For 12 crystals that contain sulfur we have calculated the minimum direct gaps with LDA, using FLEUR MaX-R8.1, and the results are collected in the following table. The structures used here are not relaxed with the present method but had been relaxed earlier with PBE+D3(BJ). The mean atomic mass in the table is not a result of the calculations. It follows directly from the formula.

| crystal | mean atomic mass (u) | minimum direct gap (eV) |
|---|---|---|
| Na4SrS2F2 (P4/mmm) | 31.3 | 1.58 |
| Al2SeS (P-3m1) | 41.2 | 2.26 |
| RuS2 (Pa-3) | 55.1 | 0.80 |
| GaInS2 (Pm) | 62.2 | 0.82 |
| CaBiS2F (P4/nmm) | 66.4 | 0.72 |
| HfS3 (P2_1/m) | 68.7 | 0.97 |
| GaInSeS (P-3m1) | 73.9 | 0.42 |
| W3MoS8 (P-6m2) | 75.3 | 1.50 |
| HfS2 (CdI2 type) | 80.9 | 1.63 |
| HfPtS4 (P2/m) | 83.6 | 0.79 |
| WSeS (P6_3mc) | 98.3 | 1.70 |
| Au2WS4 (P-42m) | 100.9 | 0.90 |

Of all the crystals in the table, Al2SeS has the largest minimum direct gap, 2.26 eV, and GaInSeS the smallest, 0.42 eV. Between the mean atomic mass and the minimum direct gap no clear relation can be seen in this table.